**Results for crystals that contain phosphorus: volume per atom and density**

The table lists the volume per atom and density of 9 crystals that contain phosphorus, calculated with GAM in VASP. Unlike the other columns, the mean atomic mass requires no calculation, only the formula.

```
crystal     structure  volume per atom (Å³)  density (g/cm³)  mean atomic mass (u)
MgSiP2          I-42d                  20.7            2.297                    29
NaPN2           I-42d                  11.0            3.099                    20
Al6Sb2AsP3       P3m1                  24.2            3.281                    48
Al2PN          P4/mmm                  12.2            3.373                    25
GaIn6P7            R3                  25.5            4.545                    70
Ga6Sb2AsP3       P3m1                  24.9            4.617                    69
In2AsP           P3m1                  28.5            4.885                    84
In6Sb2AsP3       P3m1                  30.9            4.920                    92
Sr2Au2AsP       P-6m2                  25.4            7.361                   113
```

Sr2Au2AsP shows the highest density of the set, 7.361 g/cm³, and MgSiP2 the lowest, 2.297 g/cm³. Crystals with a higher density tend to have a higher mean atomic mass as well. NaPN2 and MgSiP2 depart from this. NaPN2 has the higher density (3.099 g/cm³ against 2.297 g/cm³), yet its mean atomic mass is lower (20 u against 29 u). MgSiP2 is less dense than NaPN2 even though its atoms are heavier. The reason is the volume per atom: 20.7 Å³ for MgSiP2 against 11.0 Å³ for NaPN2. Density equals the mean atomic mass divided by this volume.